### Calculated density and c-axis phonon-limited resistivity at 300 K for crystals of two elements

This table gives computed density and c-axis phonon-limited resistivity at 300 K for 9 crystals of two elements. The calculations used PBEsol as implemented in the unnamed code.

| crystal | structure | density (g/cm³) | c-axis phonon-limited resistivity at 300 K (μΩ cm) |
|---|---|---|---|
| AlCu3 | P6_3/mmc | 7.6 | 3.3 |
| NiRu | R-3m | 11.0 | 11.2 |
| RhO2 | rutile | 7.3 | 12.4 |
| Ta2W | I4/mmm | 17.9 | 13.4 |
| SnB3 | R-3m | 5.3 | 8.1 |
| Sc2C | R-3m | 3.3 | 179.7 |
| Nb5Mo3 | P4/mmm | 9.4 | 8.5 |
| V2W | I4/mmm | 11.5 | 15.7 |
| Au3Pt | P-6m2 | 19.8 | 5.2 |

The table gives no clear link between the c-axis phonon-limited resistivity at 300 K and the density. The c-axis phonon-limited resistivity at 300 K spans from 3.3 μΩ cm for AlCu3 to 179.7 μΩ cm for Sc2C.